For 6 crystals of space group P4/mcc, the density, mean nearest-neighbour distance and lattice parameter c were calculated with PBEsol in SIESTA. The results follow. The mean atomic mass follows directly from each formula and is not a calculated quantity.

```
crystal  density (g/cm³)  mean nearest-neighbour distance (Å)  c (Å)  mean atomic mass (u)
TaTe4               7.81                                 2.89  6.812                 138.3
Nb4WSi              9.41                                 2.62  5.149                  97.3
Nb4CoSi             8.09                                 2.55  4.975                  76.4
Nb4NiSi             8.09                                 2.56  4.936                  76.4
Nb4FeSi             7.99                                 2.55  5.036                  75.9
Nb4VSi              7.54                                 2.62  5.101                  75.1
```

Crystals with a larger mean nearest-neighbour distance tend to have a larger lattice parameter c as well. Compare Nb4NiSi and Nb4FeSi. The mean nearest-neighbour distance is larger for Nb4NiSi (2.56 Å) than for Nb4FeSi (2.55 Å), while the lattice parameter c is smaller for Nb4NiSi (4.936 Å) than for Nb4FeSi (5.036 Å).